This entry collects elastic constant C13, minimum optical phonon frequency, maximum zone-centre phonon frequency without LO shift and shear modulus of 6 crystals of space group R-3c. We calculated everything with SevenNet-l3i5, using SevenNet 0.13.0.

| crystal | C13 (GPa) | min. optical phonon at Γ (cm⁻¹) | max. phonon at Γ, no LO shift (cm⁻¹) | shear modulus (GPa) |
|---|---|---|---|---|
| CuAu2Sn3 | 61 | 43.14 | 167 | 16.46 |
| In2O3 | 101 | 116.97 | 570 | 57.74 |
| Ga2O3 | 116 | 137.82 | 642 | 82.76 |
| Ca4ZrO6 | 44 | 84.41 | 653 | 38.67 |
| Al2O3 | 108 | 285.86 | 716 | 141.64 |
| LiTaO3 | 104 | -149.03 | 887 | 89.51 |

The elastic constant C13 runs from 44 GPa for Ca4ZrO6 up to 116 GPa for Ga2O3. In most cases the crystal with the higher elastic constant C13 also has the higher shear modulus. CuAu2Sn3 and Ca4ZrO6 don't fit this. The elastic constant C13 of CuAu2Sn3 is higher (61 GPa vs. 44 GPa), but its shear modulus of 16.46 GPa is lower than the 38.67 GPa of Ca4ZrO6. In the series Al2O3 108 GPa, Ga2O3 116 GPa, In2O3 101 GPa, one element moves down its group, but the elastic constant C13 neither rises nor falls all the way. Phonon frequencies are listed below. Negative values are how imaginary frequencies are written here, and they mean this form of the structure isn't stable.